The table below lists the band gap and formation energy of 11 crystals that contain oxygen, all calculated with PBEsol in GPAW.

```
crystal                   band gap (eV)  formation energy (eV/atom)
HfSiO4 (C2/c)                      4.33                      −2.922
MgZn3O4 (Cc)                       1.27                      −1.764
V2O5 (I4/mmm)                      0.00                      −2.063
KTlO (C2/m)                        1.07                      −0.989
HfTi2VO8 (P422)                    0.00                      −2.888
LaYCO (R3m)                        0.00                      −1.596
TiVO3 (cubic perovskite)           0.00                      −1.946
Sr2LaBiO6 (P4/mmm)                 0.00                      −2.151
CsYSn2O6 (I-42m)                   0.98                      −2.025
HfSnPb2O6 (Fm-3m)                  2.50                      −1.998
YBiH2O4 (Pm)                       2.59                      −1.954
```

The table spans formation energy values from −2.922 eV/atom for HfSiO4 up to −0.989 eV/atom for KTlO. Knowing the formation energy of a crystal in this set tells you little about its band gap. On average, the formation energy is −2.603 eV/atom for the 3 crystals that contain hafnium, and −1.811 eV/atom for the others. The formation energy of HfSiO4 is −2.922 eV/atom, almost the same as the −2.888 eV/atom of HfTi2VO8. Their band gap values are clearly apart, though, at 4.33 eV and 0.00 eV.